### Computed minimum direct gaps of crystals of space group I-4

The following minimum direct gaps of 7 crystals of space group I-4 were calculated with VASP at the vdW-DF-cx level. Structures used here come from an earlier relaxation with r2SCAN. Values of mean atomic mass come from the chemical formula rather than from the calculations.

| crystal | mean atomic mass (u) | minimum direct gap (eV) |
|---|---|---|
| BPO4 | 18 | 7.83 |
| AlPO4 | 20 | 5.90 |
| GaPO4 | 27 | 5.20 |
| Be4HgTe5 | 87 | 2.23 |
| Mg4HgTe5 | 94 | 1.65 |
| Zn4HgTe5 | 110 | 0.69 |
| Cd4HgTe5 | 129 | 0.27 |

Ranking the table by mean atomic mass gives precisely the opposite sequence to ranking it by minimum direct gap. The series BPO4 7.83 eV, AlPO4 5.90 eV, GaPO4 5.20 eV replaces one element by the next in its group, and the minimum direct gap decreases each time. For the 4 crystals that contain tellurium, the mean minimum direct gap comes to 1.21 eV, while the other crystals give 6.31 eV.